## Band gap and elastic constant C44 in a set of crystals that contain oxygen

This table covers band gap and elastic constant C44 for 7 crystals that contain oxygen. The numbers come from calculations. They were run in GPAW with LDA.

| crystal | structure | band gap (eV) | C44 (GPa) |
|---|---|---|---|
| ZnCdO2 | P-4m2 | 0.0 | 37 |
| VO2 | fluorite | 0.0 | 70 |
| TaPbNO2 | P4/mmm | 0.2 | 98 |
| CaTaNO2 | P4/mmm | 0.3 | 100 |
| WO3 | ReO3 type | 0.5 | 72 |
| Ca2ZrPbO6 | P4/mmm | 2.4 | 51 |
| MgH2O2 | P-3m1 | 4.7 | 37 |

There is no clear trend between the band gap and the elastic constant C44. High and low values are mixed. Band gaps from LDA are usually smaller than measured ones.